# Net spin moment per atom and formation energy of crystals of three elements, calculated values

Using VASP with PBE, the net spin moment per atom and formation energy were calculated for 12 crystals of three elements, and the results are collected below. The mean atomic mass column follows from the formulas and is not an outcome of the calculations.

| crystal | structure | net moment per atom (μB) | mean atomic mass (u) | formation energy (eV/atom) |
|---|---|---|---|---|
| MnCrO3 | R3 | 0.20 | 31 | −1.808 |
| MnAsO4 | Cmcm | 0.67 | 32 | −1.362 |
| HfCr8B12 | Immm | 0.00 | 34 | −0.477 |
| Ca2Ni7B3 | P6/mmm | 0.00 | 44 | −0.331 |
| Zn5Ni8B4 | Cmmm | 0.00 | 49 | −0.197 |
| YMn3Si2 | P6/mmm | 0.81 | 52 | −0.346 |
| Mn2Ga2Ge | P-4c2 | 0.77 | 64 | 0.085 |
| Zn5CoRh2 | P-1 | 0.00 | 74 | −0.154 |
| Mn3CrTe4 | C2/m | 0.11 | 91 | −0.119 |
| FePd2Pt | Fmmm | 1.00 | 116 | −0.132 |
| Ba8FeRh4 | Pm-3m | 0.00 | 120 | 0.077 |
| Mn2Fe2Hg9 | I-43m | 0.92 | 156 | 0.260 |

The table shows a tendency for formation energy and mean atomic mass to increase together: where the formation energy is higher, the mean atomic mass is mostly higher. The tendency does not hold for Mn2Ga2Ge and FePd2Pt. Although Mn2Ga2Ge has a higher formation energy (0.085 eV/atom, against −0.132 eV/atom for FePd2Pt), its mean atomic mass of 64 u is lower than the 116 u of FePd2Pt.

Among the crystals listed, Mn2Fe2Hg9 has the highest formation energy (0.260 eV/atom) and MnCrO3 the lowest (−1.808 eV/atom). Of the crystals listed, 3 contain iron. Their mean formation energy is 0.068 eV/atom, while that of the others is −0.523 eV/atom.